Each row of the table is one of 6 crystals that contain oxygen, and the columns give the extinction coefficient at 193 nm, refractive index at 589 nm and refractive index at 193 nm. These values were obtained by calculation with MVS in VASP 6.6.1. The geometry of each crystal comes from an earlier relaxation with r2SCAN+rVV10, a separate method.

```
crystal  structure  extinction coefficient at 193 nm  refractive index at 589 nm  refractive index at 193 nm
SnPb5O8        P-1                             1.308                       2.403                         1.7
Sn2O3          R-3                             0.700                       2.244                         1.7
Ge2O3          R-3                             0.715                       2.053                         1.9
GePb5O8        P-1                             1.236                       2.539                         1.9
GeSnO3         R-3                             0.742                       2.106                         1.8
PdGeO3        C2/m                             1.202                       2.291                         1.6
```

There is a tendency here, though not a strict law. A higher extinction coefficient at 193 nm generally goes with a higher refractive index at 589 nm. SnPb5O8 and GePb5O8 run against this tendency. SnPb5O8 has the higher extinction coefficient at 193 nm of the two (1.308 and 1.236), while its refractive index at 589 nm is lower (2.403 and 2.539). Of all the crystals listed, GePb5O8 has the highest refractive index at 589 nm and Ge2O3 the lowest refractive index at 589 nm, with 2.539 and 2.053.